## Crystals that contain tin: density of states near the Fermi level and formation energy

We calculated density of states near the Fermi level and formation energy for 8 crystals that contain tin with PBE. GPAW was used for all runs. The results are listed below.

```
crystal     structure  DOS within 0.2 eV of the Fermi level (states/eV per atom)  formation energy (eV/atom)
Ni2CuSn         F-43m                                                       0.58                     -0.0490
Zn3Ni3Sn2        Pmm2                                                       0.45                     -0.0420
WSnSe5           I4mm                                                       0.43                      0.0817
Zn3Pt3Sn2          Pm                                                       0.41                     -0.3427
CdPt2Sn         P-6m2                                                       0.36                     -0.3969
Li4InCuSn2       R-3m                                                       0.33                     -0.2447
LiLaSnP2         Pmmm                                                       0.30                     -0.7593
BaNa2SnO4       P-6m2                                                       0.10                     -1.6537
```

The formation energy ranges from -1.6537 eV/atom for BaNa2SnO4 to 0.0817 eV/atom for WSnSe5. Crystals with a higher formation energy mostly have a higher density of states near the Fermi level as well. An exception: WSnSe5 has a higher formation energy than Ni2CuSn (0.0817 eV/atom against -0.0490 eV/atom), yet its density of states near the Fermi level of 0.43 states/eV per atom is lower than the 0.58 states/eV per atom of Ni2CuSn.